For 8 crystals that contain selenium, the formation energy, density and band gap were calculated with PBEsol, using Quantum ESPRESSO, and are collected in the table that follows.

| crystal | formation energy (eV/atom) | density (g/cm³) | band gap (eV) |
|---|---|---|---|
| CdPbSe2 (P6_3mc) | -0.45 | 6.739 | 0.971 |
| Ca4Sb2Se (P-6m2) | -1.17 | 3.385 | 1.071 |
| Sn3PbSe4 (Pm-3m) | -0.46 | 6.829 | 0.000 |
| CoNiSe3 (R-3) | -0.31 | 7.212 | 0.000 |
| TaSbSe5 (I4mm) | 0.10 | 3.704 | 0.000 |
| Sn4TeSeS6 (R3m) | -0.37 | 4.893 | 0.162 |
| V2MoSe6 (P4_2/mnm) | -0.48 | 6.187 | 0.000 |
| NaLi3TiSe4 (P-43m) | -1.16 | 2.951 | 2.172 |

Of the crystals in the table, CoNiSe3 has the highest density, at 7.212 g/cm³, and NaLi3TiSe4 the lowest, at 2.951 g/cm³. A larger band gap is generally accompanied by a lower density in this table. One exception is CdPbSe2. Its band gap of 0.971 eV exceeds the 0.000 eV of TaSbSe5, while its density, at 6.739 g/cm³, is higher than that of TaSbSe5, at 3.704 g/cm³.

The band gaps obtained with PBEsol usually fall below the measured values.